# Band gaps of crystals that contain sulfur

The values in the table are computed ones: the band gaps of 8 crystals that contain sulfur, from LDA runs in GPAW with local orbitals. Before these calculations, the structures had already been relaxed with r2SCAN+D3(BJ). We list the mean atomic mass as well, but it is fixed by the formula and not computed in these runs.

```
crystal,structure,mean atomic mass (u),band gap (eV)
ReWSe2S2,P-6m2,98.69,0.000
BiS2,C2/m,91.03,0.927
PtS2,CdI2 type,86.40,0.469
WS3,P4/ncc,70.00,0.947
Cu2WS4,I-42m,62.74,1.333
TiTaSnS6,R3,59.99,0.000
GeS2,Ibam,45.58,1.630
SiS2,Ibam,30.74,2.540
```

Crystals with a larger band gap tend to have a lower mean atomic mass, though this is not a strict rule. An example that breaks the trend is BiS2, which has a larger band gap than TiTaSnS6 (0.927 eV and 0.000 eV) but a mean atomic mass that is higher (91.03 u and 59.99 u).